**Calculation of density, formation energy and mean nearest-neighbour distance for crystals of space group I-4m2**

Calculated values of the density, formation energy and mean nearest-neighbour distance are reported here for 7 crystals of space group I-4m2. All calculations were carried out in UPET 0.3.1 at the PET-OMat-S level.

\begin{tabular}{lrrr}
\hline
crystal & density (g/cm³) & formation energy (eV/atom) & mean nearest-neighbour distance (Å) \\
\hline
CaFeCoBi2 & 8.271 & 0.07 & 2.827 \\
In3SbAs2 & 5.346 & -0.18 & 2.726 \\
In5SbP4 & 4.811 & -0.18 & 2.619 \\
Sc2AgAsSe2 & 4.212 & -0.94 & 2.616 \\
Ga2SbAs2P & 4.696 & -0.03 & 2.517 \\
Ga3In2P5 & 4.287 & -0.32 & 2.448 \\
Al3AsP2 & 2.775 & -0.57 & 2.406 \\
\hline
\end{tabular}

The lowest density was calculated for Al3AsP2 and the highest for CaFeCoBi2, with values of 2.775 g/cm³ and 8.271 g/cm³ respectively. Where the mean nearest-neighbour distance is larger, the density is mostly higher too. Against the trend, a larger mean nearest-neighbour distance is found for Sc2AgAsSe2 than for Ga2SbAs2P (2.616 Å and 2.517 Å), whereas the density of Sc2AgAsSe2 is lower: 4.212 g/cm³, compared with 4.696 g/cm³. The 4 crystals that contain phosphorus have a mean density of 4.142 g/cm³. For the others, the mean is 5.943 g/cm³.